Calculations with optPBE-vdW in VASP gave the maximum atomic spin moment and density of 9 crystals that contain oxygen, which are collected in this table.

```
crystal    structure  max. spin moment of an atom (μB)  density (g/cm³)
SrCrO2        P4/mmm                              3.05             5.18
CaLa2MnO6        R-3                              2.71             5.83
Ba2LaRuO6        R-3                              1.98             6.33
VCdO3         I4/mcm                              0.95             6.38
MnCdO3        I4/mcm                              2.69             6.72
La2MnCdO6        R-3                              2.72             6.73
La2MnZnO6        R-3                              2.70             6.74
La2MnNiO6        R-3                              2.88             6.83
Ba2LuRuO6      Fm-3m                              1.92             7.36
```

No clear relation between the maximum atomic spin moment and the density was seen in this table. The density ranged from 5.18 g/cm³ for SrCrO2 to 7.36 g/cm³ for Ba2LuRuO6.